## Density of states near the Fermi level and Fermi velocity for a set of crystals that contain lanthanum

VASP calculations with PW91 gave the density of states near the Fermi level and Fermi velocity of the 7 crystals that contain lanthanum in the table.

| crystal | DOS within 0.2 eV of the Fermi level (states/eV per atom) | mean Fermi velocity (×10⁵ m/s) |
|---|---|---|
| LaPt2Si (R-3m) | 0.48 | 5.952 |
| LaCo2Si (R-3m) | 0.89 | 2.490 |
| LaB2 (I4/mmm) | 0.56 | 5.225 |
| LaC2 (I4/mmm) | 0.35 | 6.999 |
| LaPd2Si (R-3m) | 0.56 | 5.460 |
| LaNi2Si (R-3m) | 0.71 | 4.174 |
| LaCu2Si (R-3m) | 0.59 | 4.637 |

The density of states near the Fermi level ranges from 0.35 states/eV per atom for LaC2 to 0.89 states/eV per atom for LaCo2Si. In this table, a higher density of states near the Fermi level usually comes with a lower Fermi velocity. The density of states near the Fermi level decreases at each step down the group: LaNi2Si 0.71 states/eV per atom, LaPd2Si 0.56 states/eV per atom, LaPt2Si 0.48 states/eV per atom.